# A comparison of gap between filled and empty levels and substitution energy for scandium-doped crystals

The 6 scandium-doped crystals in the table below are compared by their gap between filled and empty levels and substitution energy, which were computed with SIESTA at the PBE level.

```
crystal    crystal structure                             defect  gap between filled and empty levels (eV)  substitution energy (eV)
Y4ZrHfO10               Amm2         Sc-doped, cell of 32 atoms                                       4.4                     0.252
YTaO4                   C2/c         Sc-doped, cell of 24 atoms                                       3.8                     0.941
GaAl3N4               Pmc2_1         Sc-doped, cell of 32 atoms                                       3.4                    −0.161
TaS2                       –  Sc-doped, sheet, cell of 36 atoms                                       0.0                    −1.133
ZrHfO4                  Cmmm         Sc-doped, cell of 24 atoms                                       0.0                     2.377
BaZrO3                I4/mcm         Sc-doped, cell of 30 atoms                                       0.0                     2.226
```

Comparing the gap between filled and empty levels with the substitution energy, no clear relation between the two can be seen for these crystals. Of all the crystals in the table, Sc-doped ZrHfO4 has the highest substitution energy at 2.377 eV, while Sc-doped TaS2 has the lowest substitution energy at −1.133 eV.